Calculated density of states near the Fermi level and work function for films with (110) faces that contain nickel

Calculated density of states near the Fermi level and work function of 14 films with (110) faces that contain nickel. Method PBE, program Quantum ESPRESSO 7.5.

| crystal | crystal structure | film | DOS within 0.2 eV of the Fermi level (states/eV per atom) | work function (eV) |
|---|---|---|---|---|
| Ni3CuPt2(110) | – | 12 Å, Cu at the surface | 1.473 | 4.692 |
| FeNi3Pt2(110) | – | 12 Å, Fe at the surface | 1.272 | 4.536 |
| FeNi(110) | P4mm | 5.3 Å | 1.159 | 4.621 |
| Fe2NiPt(110) | Pmmm | 4.3 Å | 1.105 | 4.814 |
| CoNiB(110) | Fmmm | 3.6 Å | 1.085 | 4.592 |
| Fe3Ni2(110) | I4/mmm | 3.5 Å | 1.081 | 4.503 |
| NiAg2Pd(110) | Pmmm | 4.6 Å | 1.077 | 4.867 |
| Fe2Co2NiPt(110) | P4/mmm | 6.1 Å | 0.919 | 4.899 |
| BeFeNi2(110) | P4/mmm | 3.6 Å | 0.873 | 4.752 |
| MnNi2Sn(110) | Heusler | 6.4 Å | 0.627 | 4.478 |
| MnZnNi2(110) | – | 8 Å, Mn at the surface | 0.576 | 4.510 |
| Ti2Al5Ni7(110) | – | 14 Å, Ti at the surface | 0.550 | 4.111 |
| AlNiAg(110) | I4mm | 10.6 Å | 0.533 | 4.651 |
| NiPdSi(110) | half-Heusler | 9.8 Å | 0.483 | 4.855 |

Work function is largest for Fe2Co2NiPt(110) (4.899 eV) and smallest for Ti2Al5Ni7(110) (4.111 eV). Between density of states near the Fermi level and work function there is no clear trend in these data.